**A table of crystals of space group R3m with their density and volume per atom**

We consider 10 crystals of space group R3m. Their density and volume per atom, given in the table, are results of PBE calculations carried out in VASP. The mean atomic mass requires no calculation of the kind described above, since it is fixed by the formula.

```
crystal	density (g/cm³)	mean atomic mass (u)	volume per atom (Å³)
Si2Sn3	4.629	82.5	29.581
Ge2Sn3Pb9	7.138	169.0	39.317
In4As3P	5.149	89.4	28.825
AlGa3Sb4	4.990	90.4	30.085
Tl3Se3N	7.376	123.4	27.790
Si9Sn5	3.929	60.5	25.547
CdS	4.595	72.2	26.104
Hf3TiW8	15.639	171.2	18.175
Ga3In4As7	5.216	85.2	27.124
KLiICl	2.867	52.1	30.178
```

No consistent connection between the volume per atom and the density can be discerned in these data. The density of a crystal is its mean atomic mass divided by its volume per atom. With the mass in u and the volume in Å³, multiplying the quotient by 1.6605 gives the density in g/cm³.

Of the crystals in the table, Ge2Sn3Pb9 has the largest volume per atom, at 39.317 Å³, and Hf3TiW8 the smallest, at 18.175 Å³. If we separate the 3 crystals that contain tin from the rest, we find a mean volume per atom of 31.482 Å³ for them and of 26.897 Å³ for the others.